Calculated with PBEsol in VASP: volume per atom, density of states near the Fermi level, product of resistivity and mean free path and Drude plasma energy of 6 crystals that contain germanium.

| crystal | volume per atom (Å³) | DOS within 0.2 eV of the Fermi level (states/eV per atom) | resistivity × mean free path (×10⁻¹⁶ Ω m²) | Drude plasma energy (eV) |
|---|---|---|---|---|
| YNi2Ge2 (I4/mmm) | 15.62 | 0.65 | 11.153 | 4.827 |
| WSiGe (F222) | 14.16 | 0.41 | 18.161 | 3.478 |
| Pd2SiGe (P4/mmm) | 14.76 | 0.48 | 8.263 | 6.834 |
| SrCo2Ge2 (I4/mmm) | 16.93 | 0.47 | 19.066 | 3.497 |
| TiTaSi2Ge2 (F222) | 14.85 | 0.28 | 20.089 | 4.232 |
| ZrTiSi2Ge2 (F222) | 15.86 | 0.35 | 13.146 | 5.119 |

Crystals with a larger product of resistivity and mean free path mostly have a lower density of states near the Fermi level. The tendency does not always hold. For SrCo2Ge2, the product of resistivity and mean free path is larger than for ZrTiSi2Ge2 (19.066 ×10⁻¹⁶ Ω m² against 13.146 ×10⁻¹⁶ Ω m²), and still its density of states near the Fermi level is higher (0.47 states/eV per atom against 0.35 states/eV per atom). The density of states near the Fermi level ranges from 0.28 states/eV per atom for TiTaSi2Ge2 to 0.65 states/eV per atom for YNi2Ge2.